**Calculated lattice parameter a and band gap for crystals of space group P-43m**

Listed here are 6 crystals of space group P-43m with their lattice parameter a and band gap, as calculated with PBEsol+U in Quantum ESPRESSO 7.5. I did not calculate the mean atomic mass: it follows from the formula alone.

| crystal | a (Å) | band gap (eV) | mean atomic mass (u) |
|---|---|---|---|
| ZnCd3Te4 | 6.3969 | 0.76 | 114.13 |
| Cd4Se3S | 6.0254 | 0.55 | 89.83 |
| ZnCd3S4 | 5.7178 | 1.22 | 66.36 |
| Zr3HfO8 | 5.0786 | 4.11 | 48.35 |
| Zr3TiO8 | 5.0509 | 3.64 | 37.46 |
| Zr3SiO8 | 5.0036 | 3.95 | 35.81 |

Sorted by mean atomic mass, the crystals stand in exactly the same order as sorted by lattice parameter a, without exception. A mean lattice parameter a of 6.0467 Å for the 3 crystals that contain cadmium stands against a mean of 5.0444 Å for all others. No crystal here exceeds the lattice parameter a of ZnCd3Te4, which is 6.3969 Å, and none falls below that of Zr3SiO8, which is 5.0036 Å.